The following entries cover 14 crystals of space group Pm. Their volume per atom and formation energy are calculated values, obtained with PBEsol in the unnamed code.

\begin{tabular}{lrr}
\hline
crystal & volume per atom (Å³) & formation energy (eV/atom) \\
\hline
Si4Ge3Sn3PbC5 & 17.227 & 0.52 \\
Si6SnC & 18.787 & 0.16 \\
AlIn & 21.246 & 0.13 \\
Co10NiPd5 & 11.884 & 0.06 \\
Co3Mo3Si2Sn2 & 15.003 & -0.12 \\
LaYCd4Co4As4 & 17.706 & -0.28 \\
Al10Cu3PtRh & 16.380 & -0.29 \\
Cd2Hg2TeSe3 & 29.886 & -0.35 \\
Si3Ge2PbN8 & 11.935 & -0.36 \\
CoHg3O4 & 15.552 & -0.38 \\
NiPt3Si4 & 14.138 & -0.70 \\
Li2YSbTeSe3 & 23.685 & -1.08 \\
YScAlGaN4 & 13.133 & -1.27 \\
Y2Au2SO3 & 17.459 & -1.94 \\
\hline
\end{tabular}

The volume per atom ranges from 11.884 Å³ for Co10NiPd5 to 29.886 Å³ for Cd2Hg2TeSe3. The volume per atom and the formation energy show no clear relation in this table. The volumes per atom of Si4Ge3Sn3PbC5 and Y2Au2SO3, 17.227 Å³ and 17.459 Å³, are nearly equal, whereas their formation energies, 0.52 eV/atom and -1.94 eV/atom, are distinctly apart. These calculations say nothing about whether each crystal can be prepared, and some of them exist only on paper.